Calculated outward shift of the neighbours and maximum shift of a host atom for point defects in crystals that contain osmium

Below you will find outward shift of the neighbours and maximum shift of a host atom of 14 point defects in crystals that contain osmium. The numbers come from PBEsol calculations run in VASP.

| crystal | crystal structure | defect | mean outward shift of neighbours (Å) | max. shift of a host atom (Å) |
|---|---|---|---|---|
| CsOs2O6 | Fd-3m | Cs vacancy, cell of 35 atoms | 0.06 | 0.174 |
| OsMo3 | Pm-3n | Mo vacancy, cell of 31 atoms | -0.05 | 0.149 |
| Os | hcp | Os vacancy, cell of 35 atoms | 0.00 | 0.025 |
| OsO2 | rutile | Os vacancy, cell of 23 atoms | 0.22 | 0.287 |
| OsB2 | Pmmn | Os vacancy, cell of 23 atoms | -0.08 | 0.135 |
| LaOs4As12 | Im-3 | As vacancy, cell of 33 atoms | 0.12 | 0.214 |
| Al4RuOs | C2/m | Ru-on-Os antisite, cell of 36 atoms | 0.00 | 0.012 |
| TiOs | CsCl type | Ti vacancy, cell of 31 atoms | 0.01 | 0.068 |
| OsSi | P2_13 | Si vacancy, cell of 31 atoms | -0.02 | 0.117 |
| TiOsP | P-62m | P vacancy (next to 6 Os and 3 Ti), cell of 26 atoms | -0.14 | 0.270 |
| OsP2 | Pnnm | Os-on-P antisite, cell of 24 atoms | 0.07 | 0.165 |
| K2OsBr6 | Fm-3m | K vacancy, cell of 35 atoms | 0.02 | 0.025 |
| OsSe2 | Pa-3 | Os vacancy, cell of 23 atoms | 0.02 | 0.036 |
| Cd3Os4Si3 | C2/m | Cd vacancy (next to 4 Cd and 8 Os), cell of 29 atoms | -0.16 | 1.116 |

For maximum shift of a host atom, the range runs from 0.012 Å for the Ru-on-Os antisite in Al4RuOs up to 1.116 Å for the Cd vacancy in Cd3Os4Si3. We could not find any clear link between outward shift of the neighbours and maximum shift of a host atom in these results.